We calculated the density of states near the Fermi level, maximum atomic spin moment and Fermi velocity of 10 crystals of the CdI2 type using LDA (VWN) as implemented in FLEUR, and the results are collected in the following table. Prior to these calculations, all structures were relaxed with PBEsol. The mean atomic mass given in the table follows from the composition alone and does not depend on the calculations.

| crystal | DOS within 0.2 eV of the Fermi level (states/eV per atom) | max. spin moment of an atom (μB) | mean atomic mass (u) | mean Fermi velocity (×10⁵ m/s) |
|---|---|---|---|---|
| MnFe2 | 1.637 | 0.000 | 56 | 2.94 |
| Co2Ir | 1.365 | 1.558 | 103 | 3.15 |
| Co2Pd | 0.868 | 1.760 | 75 | 3.79 |
| FeNi2 | 0.999 | 2.281 | 58 | 3.20 |
| Fe2Pt | 1.206 | 2.670 | 102 | 2.64 |
| Fe2Ni | 1.376 | 2.219 | 57 | 2.44 |
| CoNi2 | 1.197 | 1.645 | 59 | 3.05 |
| Ni2Pt | 1.636 | 0.709 | 104 | 2.80 |
| Fe2Pd | 1.160 | 2.664 | 73 | 2.58 |
| Ni2Pd | 1.731 | 0.725 | 75 | 2.51 |

In general, a larger maximum atomic spin moment goes along with a lower density of states near the Fermi level in this set. Not all pairs follow the trend. For Fe2Pt, the maximum atomic spin moment is larger than for Co2Pd (2.670 μB against 1.760 μB), while the density of states near the Fermi level of Fe2Pt (1.206 states/eV per atom) is higher than that of Co2Pd (0.868 states/eV per atom). A further exception concerns Fe2Ni and CoNi2: although Fe2Ni has the larger maximum atomic spin moment (2.219 μB against 1.645 μB), its density of states near the Fermi level of 1.376 states/eV per atom is higher than the 1.197 states/eV per atom found for CoNi2.